Crystals of space group P6_3/mmc that contain selenium: calculated formation energy and mean nearest-neighbour distance

This table holds the formation energy and mean nearest-neighbour distance that I calculated for 8 crystals of space group P6_3/mmc that contain selenium. The calculations were done with PET-MAD-S 1.6 in UPET.

```
crystal,formation energy (eV/atom),mean nearest-neighbour distance (Å)
HgSe,-0.17,2.61
CuSe,-0.18,2.37
GaInSe3,-0.50,2.60
LiAuSe,-0.55,2.73
NaAuSe,-0.65,2.79
CdSe,-0.68,2.67
Cs2Se,-1.27,3.62
BaZrSe3,-1.90,2.87
```

Sorting by formation energy shows a tendency: the crystals with a higher formation energy mostly have a smaller mean nearest-neighbour distance. HgSe and CuSe are an exception. HgSe has the higher formation energy (-0.17 eV/atom against -0.18 eV/atom). Yet its mean nearest-neighbour distance is larger, at 2.61 Å against 2.37 Å. I find the largest mean nearest-neighbour distance for Cs2Se (3.62 Å) and the smallest for CuSe (2.37 Å).